The following table summarizes the electron affinity, minimum direct gap and ionisation energy calculated for 16 films with (010) faces, where every calculation used HSE06@PBE in GPAW. Prior to these calculations, all structures were relaxed with r2SCAN.

<table>
<tr><th>crystal</th><th>crystal structure</th><th>film</th><th>electron affinity (eV)</th><th>minimum direct gap (eV)</th><th>ionisation energy (eV)</th></tr>
<tr><td>Si3Ge(010)</td><td>Pmc2_1</td><td>20.1 Å, H-capped</td><td>3.464</td><td>1.193</td><td>4.657</td></tr>
<tr><td>Al2GaSb3(010)</td><td>Imm2</td><td>19.6 Å</td><td>3.833</td><td>1.617</td><td>4.991</td></tr>
<tr><td>YGaIn2N4(010)</td><td>Cm</td><td>5.4 Å</td><td>3.718</td><td>1.507</td><td>5.220</td></tr>
<tr><td>SiGe(010)</td><td>Cm</td><td>3.9 Å, H-capped</td><td>2.587</td><td>2.802</td><td>5.388</td></tr>
<tr><td>In3AsP2(010)</td><td>Imm2</td><td>12.6 Å</td><td>4.056</td><td>1.348</td><td>5.404</td></tr>
<tr><td>AlGa2As3(010)</td><td>Imm2</td><td>18.1 Å</td><td>3.944</td><td>1.907</td><td>5.446</td></tr>
<tr><td>GaAlAs2(010)</td><td>Cm</td><td>8.0 Å</td><td>3.471</td><td>2.419</td><td>5.728</td></tr>
<tr><td>Ga3InAs2P2(010)</td><td>Cm</td><td>4.0 Å</td><td>3.381</td><td>2.630</td><td>5.776</td></tr>
<tr><td>Ca2PbO4(010)</td><td>Pbam</td><td>14.6 Å</td><td>3.240</td><td>3.033</td><td>6.051</td></tr>
<tr><td>AlGa2InP4(010)</td><td>Cm</td><td>5.9 Å</td><td>4.193</td><td>1.902</td><td>6.070</td></tr>
<tr><td>MgSiN2(010)</td><td>Pna2_1</td><td>9.7 Å</td><td>2.133</td><td>4.479</td><td>6.385</td></tr>
<tr><td>KCSN(010)</td><td>Pbcm</td><td>9.9 Å</td><td>1.350</td><td>5.306</td><td>6.656</td></tr>
<tr><td>PbSO3(010)</td><td>P2_1/m</td><td>5.3 Å</td><td>2.492</td><td>4.468</td><td>6.925</td></tr>
<tr><td>Ag2SO4(010)</td><td>Fddd</td><td>5.7 Å</td><td>4.543</td><td>3.228</td><td>7.688</td></tr>
<tr><td>TaNbO5(010)</td><td>P2_1/m</td><td>3.8 Å</td><td>3.245</td><td>4.808</td><td>7.947</td></tr>
<tr><td>SnSiO4(010)</td><td>Cmmm</td><td>6.4 Å</td><td>5.368</td><td>3.499</td><td>8.848</td></tr>
</table>

A higher ionisation energy is mostly found in crystals whose minimum direct gap is also larger. For SiGe(010) and AlGa2InP4(010) the tendency does not hold. With 2.802 eV, the minimum direct gap of SiGe(010) is larger than the 1.902 eV of AlGa2InP4(010), yet its ionisation energy, 5.388 eV, is lower than 6.070 eV.